### Computed density and volume per atom for crystals that contain titanium

For this table we took 17 crystals that contain titanium and ran PBE calculations in VASP to get their density and volume per atom. The mean atomic mass column came from the formulas, not from the calculations.

\begin{tabular}{lrrr}
\hline
crystal & density (g/cm³) & volume per atom (Å³) & mean atomic mass (u) \\
\hline
TiBe14Al5 (P1) & 2.35 & 10.9 & 15.4 \\
TiC3 (P6\_3/mmc) & 3.51 & 9.9 & 21.0 \\
TiAl3 (Fm-3m) & 3.27 & 16.4 & 32.2 \\
TiAl3 (Cu3Au type) & 3.40 & 15.8 & 32.2 \\
SrTiO3 (I4/mcm) & 4.98 & 12.2 & 36.7 \\
TiBrF3 (P6\_3mc) & 3.31 & 18.6 & 37.0 \\
Ti5Si3 (P6\_3/mcm) & 4.33 & 15.5 & 40.4 \\
Ti4C (R-3m) & 4.49 & 15.1 & 40.7 \\
TiZn3N3 (P-62m) & 3.19 & 21.2 & 40.9 \\
Ti3Pd2Si (P6/mmm) & 5.66 & 18.8 & 64.1 \\
Ti2Br3 (P-3m1) & 4.83 & 23.1 & 67.1 \\
TiAs3 (P6\_3/mmc) & 5.96 & 19.0 & 68.2 \\
Ti2Te (Pn-3m) & 3.64 & 34.0 & 74.4 \\
Zr3TiGe8 (C222) & 7.02 & 17.8 & 75.2 \\
Ti2SnTe3 (P-4m2) & 6.95 & 23.8 & 99.5 \\
TiTe3Se (Pm-3m) & 5.75 & 29.4 & 101.9 \\
Ti3W2 (P6\_3/mmc) & 10.17 & 16.7 & 102.3 \\
\hline
\end{tabular}

Looking down the volume per atom column, Ti2Te came out on top with 34.0 Å³, while TiC3 was at the other end with 9.9 Å³. Crystals whose mean atomic mass was higher usually had a volume per atom that was larger as well, with some exceptions. Take Ti3W2 and Ti2Br3. Ti3W2 had a higher mean atomic mass (102.3 u vs. 67.1 u) but a smaller volume per atom (16.7 Å³ vs. 23.1 Å³), which went against the trend. Averaged over the 3 crystals that contain tellurium, the volume per atom came to 29.1 Å³, and over the rest to 16.5 Å³.